For 12 crystals of the CsCl type, the elastic constant C12, transverse speed of sound and volume per atom were calculated with CHGNet 0.3.0, using the chgnet package. The results are collected in the following table.

| crystal | C12 (GPa) | transverse speed of sound (km/s) | volume per atom (Å³) |
|---|---|---|---|
| VFe | 200.10 | 2.001 | 12.022 |
| AlRu | 170.56 | 2.404 | 13.482 |
| AlRh | 126.22 | 2.368 | 13.570 |
| VRu | 170.81 | 1.475 | 13.676 |
| HfRu | 194.25 | 1.222 | 17.114 |
| HfV | 146.36 | 1.344 | 17.854 |
| ZrV | 123.56 | 1.963 | 18.421 |
| ZrZn | 76.33 | 1.138 | 18.569 |
| LuZn | 54.35 | 1.170 | 21.472 |
| YZn | 48.48 | 1.356 | 23.085 |
| YHg | 55.88 | 0.969 | 25.977 |
| YMg | 45.09 | 1.616 | 27.499 |

Crystals with a larger volume per atom tended to have a lower elastic constant C12. This did not hold for HfRu and AlRu. The volume per atom of HfRu was larger (17.114 Å³ against 13.482 Å³), while its elastic constant C12 was higher (194.25 GPa against 170.56 GPa). Crystals that contain yttrium, of which there were 3, had a mean elastic constant C12 of 49.82 GPa, compared with 140.28 GPa for all others.